Listed are 9 films with (100) faces that contain oxygen. For each, electron affinity and minimum direct gap were calculated with SCAN, using VASP 6.6.1. Crystal structures were relaxed with PBEsol before these calculations.

```
crystal         crystal structure                    film  electron affinity (eV)  minimum direct gap (eV)
SiGeSn2O8(100)               Cmm2                   9.6 Å                    6.06                    1.351
SiO2(100)                P4_12_12                  10.0 Å                    5.11                    2.697
Al2O3(100)                   C2/m                  11.5 Å                    2.14                    5.300
GeSnO4(100)                  Cmmm                  12.9 Å                    7.25                    1.175
NbNO(100)                  I4_1md                   3.9 Å                    4.89                    2.303
Zr3Se2O4(100)                   –  8 Å, Se at the surface                    4.55                    2.396
Mg4ZnO5(100)                 C2/m                  12.9 Å                    3.94                    0.475
ZrO2(100)                       –   8 Å, O at the surface                    3.65                    4.037
HfO2(100)                  Pca2_1                  10.4 Å                    2.96                    4.568
```

The data show a general tendency for electron affinity to fall as minimum direct gap rises. SiO2(100) and Mg4ZnO5(100) do not follow this tendency. The minimum direct gap of SiO2(100) is larger (2.697 eV vs. 0.475 eV), yet its electron affinity is larger than that of Mg4ZnO5(100) (5.11 eV vs. 3.94 eV). Minimum direct gap ranges from 0.475 eV for Mg4ZnO5(100) to 5.300 eV for Al2O3(100).